Crystals that contain magnesium and their calculated band gap and formation energy

The table below lists the band gap and formation energy of 11 crystals that contain magnesium, all calculated with PBE in GPAW.

```
crystal     structure  band gap (eV)  formation energy (eV/atom)
MgAl             Imma           0.00                        0.02
Mg10Al3In          Cm           0.00                       -0.01
MgZn5As4        P-42m           0.00                       -0.06
CaMgH4         P2_1/m           2.37                       -0.35
MgCd5Te5Se         Cm           0.82                       -0.56
MgSnSeS        P4/mmm           0.00                       -0.76
Mg4H5F3          Imm2           4.37                       -1.41
Mg4SiGeO8        P3m1           3.76                       -2.48
BaMgHfTiO6      F-43m           1.44                       -2.83
Mg2Ti3O8         C2/m           2.52                       -2.91
MgTiO3            R-3           3.57                       -2.94
```

The formation energy ranges from -2.94 eV/atom for MgTiO3 up to 0.02 eV/atom for MgAl. On the whole, the formation energy is lower where the band gap is larger, although this is a tendency and not a strict rule. Mg4H5F3 and Mg2Ti3O8 go against the tendency. Although the band gap of Mg4H5F3 is larger (4.37 eV versus 2.52 eV), its formation energy is higher than that of Mg2Ti3O8 (-1.41 eV/atom versus -2.91 eV/atom). Of the crystals in the table, 4 contain oxygen. Their mean formation energy is -2.79 eV/atom, while that of the others is -0.45 eV/atom.